Let me start with what is in the table: 7 point defects in crystals that contain arsenic and their change in volume per atom and distance to the site's neighbours, each value from a CP2K calculation with PBE+D4.

\begin{tabular}{lrrrr}
\hline
crystal & crystal structure & defect & change in volume (\%) & mean distance to neighbours (Å) \\
\hline
Al4Ga2Sb3As3 & Cm & 11.1\% Se & -0.597 & 2.570 \\
Al4BSbAs4 & Cm & 12.5\% Zn & -0.722 & 2.441 \\
Mg2AsH & P4/mmm & Te-doped, cell of 32 atoms & 2.937 & 2.949 \\
Al2In3As5 & Cm & Te-doped, cell of 30 atoms & 2.614 & 2.840 \\
Ga2InAsP2 & P3m1 & S-doped, cell of 24 atoms & 1.311 & 2.502 \\
InAs & Imm2 & Bi-doped, +3\% biaxial strain in the (110) plane, cell of 32 atoms & 0.947 & 2.894 \\
Ga2In2SbAs3 & Pm & Cd-doped, cell of 32 atoms & -0.543 & 2.671 \\
\hline
\end{tabular}

On the whole, distance to the site's neighbours and change in volume per atom go up together, in the sense that crystals whose distance to the site's neighbours is larger mostly have a larger change in volume per atom. One exception is Cd-doped Ga2In2SbAs3 against S-doped Ga2InAsP2: Cd-doped Ga2In2SbAs3 has the larger distance to the site's neighbours (2.671 Å against 2.502 Å), yet its change in volume per atom is smaller, -0.543 % against 1.311 %. Averaging the distance to the site's neighbours over the 3 crystals that contain antimony gives 2.561 Å. Over the others it gives 2.796 Å.